This table covers 14 films that contain aluminium. It shows the surface energy and work function of each. The values were computed with PBE, using Quantum ESPRESSO.

```
crystal         crystal structure    film  surface energy (J/m²)  work function (eV)
YScAlN3(100)                 C2/m   4.8 Å                    2.3               3.256
Ti2AlAs(100)                 Imm2   5.1 Å                    1.4               3.685
MgAl(10-10)                  R-3m   9.6 Å                    0.7               3.687
NbAl(11-20)               WC type   7.3 Å                    1.8               3.815
ScZnAlPd(110)               F-43m   4.5 Å                    1.2               3.873
ScAlAs2(11-20)               R-3m   5.7 Å                    1.0               4.123
Al4In(110)                 I4/mmm   8.5 Å                    0.7               4.130
Mn2Al5(100)                P4/mbm   4.4 Å                    1.6               4.142
Al4Ni(001)                   I4/m   3.9 Å                    0.9               4.149
Al3CuPt(11-20)               P3m1   8.5 Å                    1.2               4.610
Al2CoNi(100)                 P2_1   4.6 Å                    1.8               4.612
AlAg(0001)                   R-3m   9.0 Å                    0.8               4.613
AlPd2(010)                   Pnma   4.1 Å                    1.5               4.663
AlCo(110)               CsCl type  10.1 Å                    2.2               4.849
```

The work function ranges from 3.256 eV to 4.849 eV. The low end is YScAlN3(100). The high end is AlCo(110). Knowing the work function does not help to predict the surface energy for these crystals.